Calculated density, volume per atom and minimum optical phonon frequency of crystals that contain silver

The table below lists the density, volume per atom and minimum optical phonon frequency of 7 crystals that contain silver, calculated with revPBE+D3(BJ) in CP2K. The mean atomic mass was obtained from the formula and not from the calculations.

```
crystal             mean atomic mass (u)  density (g/cm³)  volume per atom (Å³)  min. optical phonon at Γ (cm⁻¹)
InAg3 (Cu3Au type)                   110           10.388                  17.5                           108.70
Ba2Ag2TeC (P-6m2)                    105            6.510                  26.8                           −44.43
Ba2Ag2CS (P-6m2)                      89            6.301                  23.5                            62.85
Ag5PS4I2 (Amm2)                       79            5.739                  23.0                           −28.39
Ag2O (Pn-3m)                          77            7.128                  18.0                            38.68
RbAgO (P4/nmm)                        70            4.466                  25.9                           −55.63
AgIO4 (I-42m)                         50            4.970                  16.6                            72.11
```

The highest minimum optical phonon frequency in the table is that of InAg3, at 108.70 cm⁻¹, whereas RbAgO, at −55.63 cm⁻¹, has the lowest. The minimum optical phonon frequency tends to be lower where the volume per atom is larger, although the trend is not strict. One departure from the trend involves InAg3 and AgIO4: InAg3 has the larger volume per atom of the two (17.5 Å³ versus 16.6 Å³) but the higher minimum optical phonon frequency (108.70 cm⁻¹ versus 72.11 cm⁻¹).

Imaginary phonon frequencies appear in the table with a negative sign. A structure with at least one such frequency is not stable in the form considered.